Calculated values: formation energy, volume per atom and density of crystals that contain vanadium

The table below lists the formation energy, volume per atom and density of 12 crystals that contain vanadium, calculated with PET-OMat-S in UPET 0.3.1. Unlike the other columns, the mean atomic mass is derived from the formula rather than from the calculations.

| crystal | formation energy (eV/atom) | mean atomic mass (u) | volume per atom (Å³) | density (g/cm³) |
|---|---|---|---|---|
| V4Ru4N (Imm2) | -0.1647 | 69.12 | 12.98 | 8.8 |
| HfTiVN3 (P-3m1) | -1.5101 | 53.22 | 10.09 | 8.8 |
| VFe5Co4 (P4/mmm) | -0.0612 | 56.59 | 11.59 | 8.1 |
| HfV5N6 (P-6m2) | -1.1355 | 43.10 | 9.10 | 7.9 |
| V3Pd (Pm-3n) | -0.1151 | 64.81 | 13.86 | 7.8 |
| V3Sb (Pm-3n) | -0.2019 | 68.65 | 15.01 | 7.6 |
| V5SnN6 (C2/m) | -0.5815 | 38.12 | 9.58 | 6.6 |
| VCo2MoP4 (P-6m2) | -0.6406 | 48.58 | 12.98 | 6.2 |
| V2CuAuS4 (P-6m2) | -0.6133 | 61.33 | 16.65 | 6.1 |
| VSe (wurtzite) | -0.2653 | 64.96 | 23.88 | 4.5 |
| Ti2NbVSi8 (Pmm2) | -0.4594 | 38.69 | 14.23 | 4.5 |
| Mg14VGa (Amm2) | 0.0541 | 28.81 | 21.54 | 2.2 |

In most cases, a crystal with a larger volume per atom than another has the lower density of the two. Compared with V5SnN6, V4Ru4N has a larger volume per atom (12.98 Å³ versus 9.58 Å³) but a higher density (8.8 g/cm³ versus 6.6 g/cm³), contrary to the general pattern. Mean atomic mass explains why V4Ru4N is denser than V5SnN6 even with a larger volume per atom. The average is 69.12 u for V4Ru4N and 38.12 u for V5SnN6. In the case of HfTiVN3 and HfV5N6, too, the expected relation does not hold. The volume per atom of HfTiVN3 is larger (10.09 Å³ versus 9.10 Å³ for HfV5N6), but the density of HfTiVN3 is higher (8.8 g/cm³ versus 7.9 g/cm³). Between the two, HfTiVN3 has more room per atom yet the higher density. Heavier atoms are the reason: on average 53.22 u for HfTiVN3 and 43.10 u for HfV5N6. Averaged over the 4 crystals that contain nitrogen, the volume per atom is 10.44 Å³. The remaining crystals give a mean of 16.22 Å³. Among these crystals, VSe shows the largest volume per atom (23.88 Å³), while HfV5N6 shows the smallest (9.10 Å³).